Below are the work function and mean nearest-neighbour distance of 9 films that contain silver. All values come from calculations with PBE in GPAW 26.7.0.

```
crystal         crystal structure                     film  work function (eV)  mean nearest-neighbour distance (Å)
Al3Co2Ag2(010)                 Cm                    7.1 Å               4.211                                 2.45
Ag2Ru(111)           antifluorite                   14.4 Å               4.812                                 2.67
GaAg2(10-10)                P-62m                   13.6 Å               4.403                                 2.74
LiAg2(0001)                 P-3m1                   13.7 Å               3.998                                 2.76
ScAg(110)               CsCl type                    7.3 Å               3.524                                 2.90
AgAu(110)                  P4/mmm                    8.2 Å               4.569                                 2.90
ScAgHg(100)                     –   7 Å, Hg at the surface               3.950                                 2.91
InAg2(0001)                     –  14 Å, In at the surface               3.776                                 2.93
NaYInAg(110)                 P4mm                    5.1 Å               3.114                                 3.03
```

The mean nearest-neighbour distance mostly runs against the work function: crystals with a larger work function generally show a smaller mean nearest-neighbour distance. The trend does not hold for AgAu(110) and Al3Co2Ag2(010). Although AgAu(110) has the larger work function, 4.569 eV compared with 4.211 eV, its mean nearest-neighbour distance of 2.90 Å is larger than that of Al3Co2Ag2(010), 2.45 Å. With 3.03 Å, the mean nearest-neighbour distance of NaYInAg(110) is the largest in the table. The mean nearest-neighbour distance of Al3Co2Ag2(010), 2.45 Å, is the smallest.